## Crystals that contain selenium: density, mean nearest-neighbour distance and Debye temperature

Calculated with SevenNet-0 in SevenNet 0.13.0, the density, mean nearest-neighbour distance and Debye temperature of 11 crystals that contain selenium are summarized in the following table.

```
crystal,structure,density (g/cm³),mean nearest-neighbour distance (Å),elastic Debye temperature (K)
Hf2Sn2SeS7,Cm,5.14,2.574,210.74
ZrHfSeC,R3m,9.14,2.442,366.65
CdPb5Se6,C2/m,7.75,2.976,170.63
ZnCd3TeSe3,R3m,5.35,2.603,172.93
ZnCd3HgTe4Se,C222,5.87,2.739,140.23
Al3GaSe6,Cm,4.53,2.462,260.99
MgZnSeS,P3m1,3.57,2.424,284.35
MgZnCd2Se4,R3m,4.75,2.581,206.64
MgZn2CdSe4,Cm,4.66,2.527,221.96
Eu2TeSe,R-3m,6.56,3.152,183.59
Mg2SeS,P-4m2,2.65,2.511,302.31
```

Crystals with a larger mean nearest-neighbour distance tend to have a lower Debye temperature. For Eu2TeSe and ZnCd3HgTe4Se, the trend does not hold: the mean nearest-neighbour distance is 3.152 Å for Eu2TeSe and 2.739 Å for ZnCd3HgTe4Se, whereas the Debye temperature is 183.59 K and 140.23 K, respectively, so the Debye temperature of Eu2TeSe is higher.